The 10 crystals of space group R3m in the table below were treated with rSCAN in GPAW, and their calculated formation energy, band gap and volume per atom are listed. The column for mean atomic mass requires no calculation, since it is fixed by the formula of each crystal.

```
crystal   mean atomic mass (u)  formation energy (eV/atom)  band gap (eV)  volume per atom (Å³)
GaSbAs2                  85.33                       -0.04          0.000                29.863
NaAgIBr                  84.42                       -1.08          2.505                28.297
In2AsP                   83.88                       -0.38          0.462                26.929
NaAgBrCl                 61.55                       -1.27          2.840                23.390
Ga2AsP                   61.34                       -0.48          1.414                21.696
AgAsO3                   46.16                       -0.58          0.874                14.355
Al2AsP                   39.96                       -0.70          1.718                21.649
AgPO3                    37.37                       -1.33          1.746                13.781
GaBP2                    35.62                       -0.21          0.691                16.017
AgNO3                    33.97                       -0.28          2.026                12.102
```

Broadly speaking, the band gap and the formation energy move in opposite directions: where the former is larger, the latter is usually lower. The comparison of AgNO3 with AgAsO3 runs counter to this trend. Although AgNO3 has the larger band gap of the two (2.026 eV against 0.874 eV), its formation energy is higher (-0.28 eV/atom against -0.58 eV/atom). Separating the table into the 5 crystals that contain silver and the others gives mean band gaps of 1.998 eV and 0.857 eV respectively. Al2AsP and AgPO3 are almost indistinguishable in band gap (1.718 eV against 1.746 eV), yet their formation energy differs substantially, being -0.70 eV/atom for Al2AsP and -1.33 eV/atom for AgPO3.